Results for point defects in crystals that contain oxygen: maximum atomic spin moment and maximum gap near the Fermi level

For 9 point defects in crystals that contain oxygen, the maximum atomic spin moment and maximum gap near the Fermi level were calculated with PBE+U using SIESTA, and the results are given below. These calculations started from structures that had already been relaxed with PBEsol.

```
crystal    crystal structure                                      defect  max. spin moment of an atom (μB)  max. gap near the Fermi level (eV)
Li2WO4                spinel                  Ta-doped, cell of 28 atoms                               0.2                                 4.4
BaSrTi2O6               I4mm                   N-doped, cell of 30 atoms                               0.6                                 1.3
ZrHfO4                I4_1/a                  Ta-doped, cell of 24 atoms                               0.6                                 3.9
CaCO3                   R-3c                                      25% Cu                               0.7                                 2.7
LuScTi2O7                 C2                                     16.7% V                               0.9                                 1.7
NiO                     R-3m                  Cr-doped, cell of 28 atoms                               3.3                                 2.5
Fe3PO7                   R3m   O vacancy (2-fold site), cell of 32 atoms                               4.3                                 1.3
MnCr2O4               spinel  Mn vacancy (site 2 of 2), cell of 27 atoms                               4.5                                 2.1
Mn2ZnO4             I4_1/amd         Mn-on-Zn antisite, cell of 28 atoms                               4.6                                 1.0
```

Of all entries, the maximum gap near the Fermi level of Ta-doped Li2WO4 was largest (4.4 eV), and that of the Mn-on-Zn antisite in Mn2ZnO4 was smallest (1.0 eV). A larger maximum atomic spin moment generally went together with a smaller maximum gap near the Fermi level. One exception was Cr-doped NiO: its maximum atomic spin moment was larger than that of N-doped BaSrTi2O6 (3.3 μB against 0.6 μB), yet its maximum gap near the Fermi level was larger (2.5 eV against 1.3 eV).